Crystals of space group Amm2: minimum direct gaps

The following table covers 9 crystals of space group Amm2. The minimum direct gaps given there were calculated in GPAW with HSE06@PBE. For the structures themselves, I relied on an earlier relaxation with PBEsol. I should add that the mean atomic mass comes from the formula, not from the calculations. Please bear in mind that some of these crystals exist only on paper, and calculations of this kind cannot show whether all of them can be made.

```
crystal     minimum direct gap (eV)  mean atomic mass (u)
Sr3MgHF7                      5.856                  35.1
BaZr3Pb2O9                    4.513                  64.6
SrZr3Pb2O9                    4.503                  61.3
CaZr3Pb2O9                    4.460                  58.1
Zr3GeO8                       4.297                  39.5
Ag2BrCl                       2.743                  82.8
Tl2BrCl                       2.605                 131.0
Al3InAs4                      1.969                  61.9
ZrHf3Se8                      1.088                 104.9
```

Of the crystals in the table, Sr3MgHF7 has the largest minimum direct gap, at 5.856 eV, and ZrHf3Se8 has the smallest minimum direct gap, at 1.088 eV. Crystals with a higher mean atomic mass tend, on the whole, to have a smaller minimum direct gap. For BaZr3Pb2O9 and Zr3GeO8 the tendency is reversed. The mean atomic mass is 64.6 u for BaZr3Pb2O9 and 39.5 u for Zr3GeO8, while the minimum direct gap is 4.513 eV and 4.297 eV, so that the minimum direct gap of BaZr3Pb2O9 is larger despite its higher mean atomic mass. Another exception is Ag2BrCl, whose mean atomic mass of 82.8 u is higher than that of Al3InAs4 (61.9 u), while its minimum direct gap (2.743 eV) is nonetheless larger than the value for Al3InAs4 (1.969 eV). For CaZr3Pb2O9 4.460 eV, SrZr3Pb2O9 4.503 eV, BaZr3Pb2O9 4.513 eV, in which one element is replaced by the next one down its group, the minimum direct gap rises each time. Of the crystals in the table, 4 contain oxygen. Their mean minimum direct gap is 4.443 eV, while that of the others is 2.852 eV.